**Point defects in crystals that contain nickel: distance to the site's neighbours and change in volume per atom**

The table lists the distance to the site's neighbours and change in volume per atom of 7 point defects in crystals that contain nickel. All values were calculated with CHGNet 0.3.0 in the chgnet package.

| crystal | crystal structure | defect | mean distance to neighbours (Å) | change in volume (%) |
|---|---|---|---|---|
| NiAg2O2 | R-3m | 12.5% N | 2.0120 | -0.1 |
| MnNi | CsCl type | 12.5% Pt | 2.5930 | 3.2 |
| AlNi | CsCl type | 6.25% Hf | 2.6074 | 2.2 |
| Ni2Ge | Pnma | 25% Si | 2.4549 | -1.9 |
| NiCu2 | fluorite | Ge-doped, cell of 24 atoms | 2.2941 | 0.1 |
| NiO | R-3m | Cu-doped, cell of 28 atoms | 2.1370 | 0.3 |
| NiCu | CsCl type | 25% Ge | 2.4600 | 2.2 |

The distance to the site's neighbours ranges from 2.0120 Å for NiAg2O2 with 12.5% N to 2.6074 Å for AlNi with 6.25% Hf. The change in volume per atom and the distance to the site's neighbours tend to rise together. Cu-doped NiO and Ni2Ge with 25% Si go against this tendency. The change in volume per atom of Cu-doped NiO is larger (0.3 % against -1.9 %), yet its distance to the site's neighbours is smaller (2.1370 Å against 2.4549 Å).